**Electron affinity and ionisation energy of films that contain aluminium**

The electron affinity and ionisation energy in this table come from TASK calculations in VASP 6.6.1 and cover 8 films that contain aluminium. All structures come from an earlier relaxation with HSE06.

```
crystal          crystal structure    film  electron affinity (eV)  ionisation energy (eV)
Al4Sb2AsP(010)                  Cm  10.4 Å                     4.1                    5.44
ZnAlAsSe(11-20)                R3m   6.0 Å                     3.9                    5.77
Al4GaAsP4(010)                  Cm   7.8 Å                     3.8                    5.97
SrAlGaSe4(100)              P4/nbm  15.3 Å                     3.4                    6.49
NbAlO4(010)               P2_12_12   7.4 Å                     3.2                    6.56
InAlN2(010)                 Pna2_1  10.0 Å                     3.1                    5.50
AlCdAsSe(11-20)                R3m   8.2 Å                     3.0                    5.87
Sr3Al2O6(101)               I4/mmm   3.7 Å                     0.3                    4.75
```

Of all entries, NbAlO4(010) has the highest ionisation energy, at 6.56 eV, and Sr3Al2O6(101) has the lowest, at 4.75 eV. Knowing the ionisation energy of a crystal here tells you little about its electron affinity.